# Computed band gaps for crystals that contain nitrogen

Calculated with TPSS in Quantum ESPRESSO, the band gaps of 7 crystals that contain nitrogen are collected in the table below. All calculations start from structures previously relaxed with rev-vdW-DF2. From the formula alone follows the mean atomic mass, which is therefore not a calculated quantity.

```
crystal,band gap (eV),mean atomic mass (u)
BN (P6_3/mmc),3.699,12
ZnSiN2 (P-6m2),0.000,30
BN (wurtzite),5.309,12
BN (zinc blende),4.589,12
NiBN2 (P-6m2),0.000,24
BN (Fmm2),3.592,12
FeBN2 (P-6m2),0.000,24
```

Taken over the whole table, a lower mean atomic mass is mostly found together with a larger band gap.